# Calculated volume per atom and formation energy of crystals that contain niobium

Calculations with TM in VASP 6.6.1 provided the volume per atom and formation energy of the 8 crystals that contain niobium in the table. The column of mean atomic masses follows from the formulas and requires no calculation of the crystals.

```
crystal            mean atomic mass (u)  volume per atom (Å³)  formation energy (eV/atom)
NbCu2Pt (P4/mmm)                 103.77                 14.13                      0.0182
NbPtMo2 (P4/mmm)                 119.97                 15.87                     -0.1458
TaNbN2 (Pmma)                     75.47                 10.60                     -1.2279
ZrTiNbN3 (Imm2)                   45.67                 10.77                     -1.5926
Ta5Nb3N8 (Amm2)                   80.97                 10.60                     -1.2142
NbAlCo2 (Heusler)                 59.44                 12.91                     -0.4722
NbPtRu2 (P4/mmm)                 122.53                 14.68                     -0.4128
Nb3Ge (Pm-3n)                     87.84                 16.81                     -0.3971
```

For the 3 crystals that contain nitrogen, the mean volume per atom is 10.66 Å³. For the remaining crystals it is 14.88 Å³. For most pairs of crystals in the table, the one with the larger volume per atom also has the higher formation energy. Nb3Ge and NbCu2Pt do not follow this trend. Nb3Ge has the larger volume per atom (16.81 Å³ against 14.13 Å³), but its formation energy is lower (-0.3971 eV/atom against 0.0182 eV/atom).